The maximum gap near the Fermi level, distance to the site's neighbours and change in volume per atom of point defects in crystals that contain molybdenum from calculation

For each of 10 point defects in crystals that contain molybdenum, we calculated the maximum gap near the Fermi level, distance to the site's neighbours and change in volume per atom with r2SCAN+D3(BJ), using VASP, and the results are collected in the table below.

\begin{tabular}{lrrrrr}
\hline
crystal & crystal structure & defect & max. gap near the Fermi level (eV) & mean distance to neighbours (Å) & change in volume (\%) \\
\hline
MoS2 & P6\_3/mmc & V-doped, cell of 24 atoms & 0.614 & 2.346 & -1.18 \\
WMo3S8 & Imm2 & Cr-doped, cell of 24 atoms & 0.734 & 2.327 & -1.11 \\
MoSe2 & P6\_3/mmc & As-doped, cell of 24 atoms & 0.608 & 2.513 & -1.01 \\
W3MoS8 & Pmm2 & 6.25\% P & 0.728 & 2.407 & -0.74 \\
WMoTe2Se2 & P3m1 & V-doped, cell of 24 atoms & 0.296 & 2.582 & -0.55 \\
WMo3Se5S3 & P3m1 & P-doped, cell of 36 atoms & 0.415 & 2.403 & -0.53 \\
Mo4Se5S3 & Cm & W-doped, cell of 24 atoms & 0.975 & 2.499 & 0.07 \\
Mo2SeS3 & P2\_1/m & Br-doped, cell of 24 atoms & 0.563 & 2.652 & 0.45 \\
WMoSe2S2 & R3m & Br-doped, cell of 24 atoms & 0.764 & 2.635 & 0.94 \\
WMoS4 & P-6m2 & In-doped, cell of 24 atoms & 0.568 & 2.537 & 3.36 \\
\hline
\end{tabular}

If you sort the table by distance to the site's neighbours, you will find that a larger distance to the site's neighbours generally means a larger change in volume per atom. Look at As-doped MoSe2 and P-doped WMo3Se5S3 to see that the rule is not strict: As-doped MoSe2 has a larger distance to the site's neighbours (2.513 Å against 2.403 Å), but a smaller change in volume per atom (-1.01 % against -0.53 %). The change in volume per atom ranges from -1.18 % for V-doped MoS2 up to 3.36 % for In-doped WMoS4.